## Distance to the site's neighbours, maximum atomic spin moment, change in volume per atom and density of states near the Fermi level across point defects in crystals that contain nickel

This table holds distance to the site's neighbours, maximum atomic spin moment, change in volume per atom and density of states near the Fermi level for 6 point defects in crystals that contain nickel. The values come from PBEsol calculations in the unnamed code.

\begin{tabular}{lrrrrrr}
\hline
crystal & crystal structure & defect & mean distance to neighbours (Å) & max. spin moment of an atom (μB) & change in volume (\%) & DOS within 0.4 eV of the Fermi level (states/eV per atom) \\
\hline
Al2NiO4 & spinel & Ag-doped, cell of 28 atoms & 2.1065 & 1.67 & 2.9 & 0.39 \\
Fe3Ni8Pt & Pmmm & 3.12\% Co & 2.4748 & 2.89 & 0.1 & 0.86 \\
FeNi & Fmmm & 25\% Cu & 2.4862 & 2.59 & 0.8 & 0.87 \\
FeNi3 & Cu3Au type & Ga-doped, cell of 32 atoms & 2.5023 & 2.88 & 0.9 & 0.92 \\
Mn2Fe3Ni7 & Fmmm & 7.14\% Ag & 2.5762 & 2.85 & 3.1 & 1.04 \\
LaNi5 & P6/mmm & Pd-doped, cell of 36 atoms & 2.5389 & 0.35 & 1.1 & 1.07 \\
\hline
\end{tabular}

The density of states near the Fermi level tends to be higher where the distance to the site's neighbours is larger. Mn2Fe3Ni7 with 7.14% Ag runs against this: its distance to the site's neighbours is larger than that of Pd-doped LaNi5 (2.5762 Å against 2.5389 Å), but its density of states near the Fermi level is lower (1.04 states/eV per atom against 1.07 states/eV per atom). Pd-doped LaNi5 has the highest density of states near the Fermi level in the table (1.07 states/eV per atom), and Ag-doped Al2NiO4 has the lowest (0.39 states/eV per atom).